We calculated the elastic constant C12 and elastic constant C33 of 18 crystals that contain gallium with PBE, using the unnamed code. The results are given in the table.

\begin{tabular}{lrrr}
\hline
crystal & structure & C12 (GPa) & C33 (GPa) \\
\hline
Sc4GaN5 & R-3m & 116.82 & 414 \\
Sc3GaN4 & R-3m & 119.64 & 412 \\
Ga3In2N5 & R-3m & 141.85 & 401 \\
ScAl2GaO6 & R3 & 161.16 & 332 \\
Ga2O3 & R-3c & 161.11 & 323 \\
ScAlGa2O6 & R3 & 158.88 & 299 \\
ScGa3C3 & P6\_3/mmc & 95.08 & 243 \\
Ga2CO & P3m1 & 127.94 & 199 \\
Sc3Al2GaN6 & R3 & 111.69 & 193 \\
LaGaIn2O6 & R3 & 127.41 & 179 \\
AlGaIn2As4 & P3m1 & 37.32 & 118 \\
AlGaSbAs & R3m & 31.98 & 113 \\
Ga2SbAs & R3m & 29.73 & 109 \\
GaAlSb2 & R3m & 27.72 & 96 \\
Ga4SbAs2P & P-42m & 39.64 & 94 \\
GaCd2CuS4 & I-42m & 50.89 & 86 \\
AlGa2In2Sb5 & R3m & 26.54 & 83 \\
GaIn4Sb5 & I-4m2 & 16.65 & 57 \\
\hline
\end{tabular}

The elastic constant C12 tends to be higher in crystals whose elastic constant C33 is higher. For Sc4GaN5 and ScAlGa2O6 the order is not as expected. Sc4GaN5 has a higher elastic constant C33 (414 GPa against 299 GPa) and a lower elastic constant C12 (116.82 GPa against 158.88 GPa). The mean elastic constant C12 is 28.71 GPa over the 6 crystals that contain antimony and 117.48 GPa over the remaining ones. The elastic constant C12 ranges from 16.65 GPa for GaIn4Sb5 to 161.16 GPa for ScAl2GaO6.